## Computed gap between filled and empty levels and maximum atomic spin moment, point defects in crystals that contain aluminium

Calculated gap between filled and empty levels and maximum atomic spin moment for 8 point defects in crystals that contain aluminium are tabulated here. Method: r2SCAN+D3(BJ), program: VASP. These calculations use structures previously relaxed with PBE.

| crystal | crystal structure | defect | gap between filled and empty levels (eV) | max. spin moment of an atom (μB) |
|---|---|---|---|---|
| Al2GaN3 | Cm | Ga vacancy (site 2 of 2), cell of 23 atoms | 0.1 | 0.52 |
| InAlN2 | P3m1 | Al vacancy, cell of 35 atoms | 0.1 | 0.51 |
| CsAlBr4 | Pnma | Br interstitial, cell of 25 atoms | 1.1 | 0.47 |
| Al8AsP7 | R3m | Al vacancy (site 5 of 8), cell of 47 atoms | 0.0 | 0.32 |
| Al3As2P | Imm2 | Al-on-As antisite, cell of 30 atoms | 0.0 | 0.17 |
| Al5GaN6 | Cm | Al interstitial, cell of 37 atoms | 0.9 | 0.16 |
| AlIn3AsP3 | R3m | P vacancy, cell of 31 atoms | 0.0 | 0.15 |
| AlH3 | Fd-3m | H vacancy, cell of 63 atoms | 1.1 | 0.07 |

The maximum atomic spin moment spans 0.07 μB (the H vacancy in AlH3) to 0.52 μB (the Ga vacancy in Al2GaN3). Across these entries the maximum atomic spin moment and the gap between filled and empty levels vary without a clear pattern between them. Of the entries, 3 contain nitrogen. Their maximum atomic spin moment averages 0.40 μB, that of the others 0.24 μB.